# Lattice parameter a and formation energy across crystals of space group Pmmm that contain tin

This table covers 9 crystals of space group Pmmm that contain tin. Its columns give the lattice parameter a and formation energy, computed with PBEsol using the unnamed plane-wave code. One column is different. The mean atomic mass comes from the formula, not from the calculations.

```
crystal       mean atomic mass (u)   a (Å)  formation energy (eV/atom)
NiAuPd4Sn2                     115  3.8963                     −0.3926
Sn4Se3S                         93  4.1702                     −0.4469
CoCuAuSn                       110  3.6040                      0.0318
NiCuPd4Sn2                      98  3.8736                     −0.3952
NiAgPd4Sn2                     104  3.8805                     −0.3622
NiCu2Pd3Sn2                     93  3.9256                     −0.3002
CuPd2Sn                         99  3.9371                     −0.3680
Ni5Cu4Pd3Sn4                    84  3.7643                     −0.1991
BaSrZrSnO6                      53  4.1396                     −2.8401
```

CoCuAuSn has the highest formation energy here, 0.0318 eV/atom. BaSrZrSnO6 has the lowest, −2.8401 eV/atom. The lattice parameter a and the formation energy tend to go opposite ways. A larger lattice parameter a usually comes with a lower formation energy. There can be exceptions. Not every pair follows this. For NiCu2Pd3Sn2, the lattice parameter a is 3.9256 Å, above the 3.8736 Å of NiCuPd4Sn2. But the formation energy of NiCu2Pd3Sn2 is −0.3002 eV/atom, which is higher than the −0.3952 eV/atom of NiCuPd4Sn2.